Crystals of space group P6_222: band gaps

The table below lists the band gaps of 6 crystals of space group P6_222, calculated with rVV10 in VASP. Before these calculations, the structures were relaxed with PBEsol. The mean atomic mass is not a result of the calculations but follows directly from the formula.

| crystal | mean atomic mass (u) | band gap (eV) |
|---|---|---|
| CO2 | 15 | 6.23 |
| SiO2 | 20 | 5.13 |
| TiO2 | 27 | 3.41 |
| GeO2 | 35 | 2.78 |
| SnO2 | 50 | 1.86 |
| TaGe2 | 109 | 0.00 |

Ordered by band gap, the crystals stand in exactly reverse order of mean atomic mass, with no crystal out of place. Moving one element down its group gives the series CO2 6.23 eV, SiO2 5.13 eV, GeO2 2.78 eV, SnO2 1.86 eV, and along it the band gap drops with each step.